Density of states near the Fermi level and formation energy of crystals of space group I-4m2, computed values

The table below lists the density of states near the Fermi level and formation energy of 12 crystals of space group I-4m2, all calculated with r2SCAN in VASP.

| crystal | DOS within 0.2 eV of the Fermi level (states/eV per atom) | formation energy (eV/atom) |
|---|---|---|
| In2GeTe4 | 0.520 | -0.1722 |
| AlIn2Sb2N | 0.184 | 0.0513 |
| NiCu2Ag | 0.446 | 0.1623 |
| Au4BrN | 0.153 | 0.5507 |
| Si7Sn3 | 0.115 | 0.1423 |
| InSnO4 | 1.107 | -1.3979 |
| RuMoN | 0.785 | 0.0169 |
| SnAs2Te4 | 0.562 | 0.0711 |
| NbSi2C3 | 0.445 | 0.0029 |
| Ge3SnPb2 | 0.103 | 0.1796 |
| LaCuAuGe2 | 0.259 | -0.6308 |
| HfCoNiSi2 | 0.716 | -0.7169 |

The density of states near the Fermi level and the formation energy tend to move in opposite directions: where the density of states near the Fermi level is higher, the formation energy is mostly lower. The tendency does not hold for every pair. SnAs2Te4 has the higher density of states near the Fermi level (0.562 states/eV per atom against 0.259 states/eV per atom for LaCuAuGe2), yet its formation energy of 0.0711 eV/atom is higher than that of LaCuAuGe2, at -0.6308 eV/atom. The comparison of NiCu2Ag with AlIn2Sb2N yields an exception too, because the density of states near the Fermi level of NiCu2Ag is higher (0.446 states/eV per atom against 0.184 states/eV per atom) and yet its formation energy is higher, 0.1623 eV/atom as opposed to 0.0513 eV/atom for AlIn2Sb2N. Taken separately, the 3 crystals that contain indium average -0.5063 eV/atom in formation energy, and the rest average -0.0247 eV/atom.